**Maximum gap near the Fermi level and maximum atomic spin moment in a set of point defects in crystals that contain silicon**

For 7 point defects in crystals that contain silicon, the maximum gap near the Fermi level and maximum atomic spin moment were calculated with vdW-DF using SIESTA, and the results are collected in the table below. The geometries used here are not relaxed with the same method as the properties. They come from an earlier relaxation with PBEsol.

```
crystal    crystal structure                                      defect  max. gap near the Fermi level (eV)  max. spin moment of an atom (μB)
Al2SiO5                  P-1  Si vacancy (site 1 of 2), cell of 31 atoms                               4.556                             0.904
Si3N4                 P6_3/m                Si vacancy, cell of 27 atoms                               3.583                             0.907
Hf2SiGeO8              I-4m2                                     3.12% N                               3.439                             0.805
Mg2SiGeN4               P2_1                   S-doped, cell of 32 atoms                               2.661                             0.315
ScInSi2O7                 C2                                     4.76% N                               2.006                             0.763
HfSi3O8                 C2/m                                     12.5% N                               1.779                             0.846
ZnSiN2                   R3m  N vacancy (next to 1 Si), cell of 27 atoms                               1.181                             0.233
```

The largest maximum gap near the Fermi level in the table belongs to the Si vacancy in Al2SiO5 (4.556 eV). The smallest maximum gap near the Fermi level belongs to the N vacancy in ZnSiN2 (1.181 eV). As a rule, though not without exceptions, the crystals with a larger maximum gap near the Fermi level are also those with a larger maximum atomic spin moment. One departure from the trend involves S-doped Mg2SiGeN4 and HfSi3O8 with 12.5% N. The maximum gap near the Fermi level is 2.661 eV for S-doped Mg2SiGeN4 and 1.779 eV for HfSi3O8 with 12.5% N, whereas the maximum atomic spin moment is 0.315 μB and 0.846 μB respectively, so the maximum atomic spin moment of S-doped Mg2SiGeN4 is smaller despite its larger maximum gap near the Fermi level.